Here we look at 12 crystals that contain barium. Their band gaps were calculated with HSE06@PBE, using GPAW 26.7.0, and are collected in the table. The structures were not relaxed with the same method: that step was done earlier with PBEsol. The mean atomic mass in the table is simply derived from the formula of each crystal.

| crystal | structure | band gap (eV) | mean atomic mass (u) |
|---|---|---|---|
| RbBaI3 | Pnma | 4.57 | 121 |
| BaSrHf2O6 | I-42m | 5.73 | 68 |
| BaBr2 | P-62m | 4.89 | 99 |
| BaNa4S2Br2 | P4/mmm | 3.15 | 50 |
| Ba3BPO3 | P6_3/mmc | 2.17 | 63 |
| BaCaZr2O6 | Amm2 | 5.27 | 46 |
| BaGeO3 | R-3m | 3.67 | 52 |
| BaSb2O6 | P-31m | 4.72 | 53 |
| BaNa2S2 | P-3m1 | 4.03 | 49 |
| Ba2In2O5 | Ima2 | 2.25 | 65 |
| BaICl | P4/nmm | 4.50 | 100 |
| BaZr2PbO6 | Amm2 | 5.11 | 62 |

In this table, the mean atomic mass and the band gap show no clear relation. The largest band gap in the table is that of BaSrHf2O6, at 5.73 eV. At the other end stands Ba3BPO3, with 2.17 eV. Look at Ba3BPO3 (mean atomic mass 63 u, band gap 2.17 eV) and BaZr2PbO6 (mean atomic mass 62 u, band gap 5.11 eV): close in the one, clearly apart in the other.

These results do not settle whether each crystal can be made, and a few of them exist only on paper.